Results for crystals that contain nitrogen: calculated formation energy, effective hole mass and mean nearest-neighbour distance

The table below lists the formation energy, effective hole mass and mean nearest-neighbour distance of 12 crystals that contain nitrogen, calculated with TPSS in VASP. It should be added that the mean atomic mass follows from the formula alone and is not an outcome of the calculations.

| crystal | structure | mean atomic mass (u) | formation energy (eV/atom) | hole mass (mₑ) | mean nearest-neighbour distance (Å) |
|---|---|---|---|---|---|
| Hf2SeN2 | P-3m1 | 92.79 | -1.7235 | 0.4 | 2.284 |
| Y5InN6 | P2/m | 53.62 | -1.4856 | 0.4 | 2.416 |
| InAlN2 | Pmc2_1 | 42.45 | -0.6623 | 0.5 | 1.966 |
| ScInN2 | R-3m | 46.95 | -0.8704 | 0.4 | 2.282 |
| YSc2GaN4 | R-3m | 38.07 | -1.4209 | 0.6 | 2.258 |
| GaAlN2 | P-4m2 | 31.18 | -0.9886 | 0.5 | 1.915 |
| Hf2N2O | P-3m1 | 80.20 | -2.1438 | 0.3 | 2.161 |
| ScGaN2 | R-3m | 35.67 | -1.0264 | 0.6 | 2.180 |
| InBN2 | R3m | 38.41 | 0.1920 | 0.3 | 1.710 |
| AlGaIn2N4 | Pm | 47.80 | -0.3493 | 0.2 | 1.974 |
| YAlN2 | R-3m | 35.98 | -1.3502 | 0.4 | 2.215 |
| Ba2ZnN2 | I4/mmm | 73.61 | -0.4817 | 0.7 | 2.156 |

Among the crystals in the table, Y5InN6 has the largest mean nearest-neighbour distance, at 2.416 Å, and InBN2 has the smallest mean nearest-neighbour distance, at 1.710 Å. The data suggest an inverse tendency: where the mean nearest-neighbour distance is larger, the formation energy is usually lower. One departure from the trend concerns ScInN2 and Hf2N2O. With 2.282 Å against 2.161 Å, ScInN2 has the larger mean nearest-neighbour distance, but its formation energy (-0.8704 eV/atom) is higher than that of Hf2N2O (-2.1438 eV/atom). With mean nearest-neighbour distance values of 2.161 Å and 2.156 Å, Hf2N2O and Ba2ZnN2 are almost indistinguishable in this respect, whereas their formation energy values, -2.1438 eV/atom and -0.4817 eV/atom, are clearly distinct.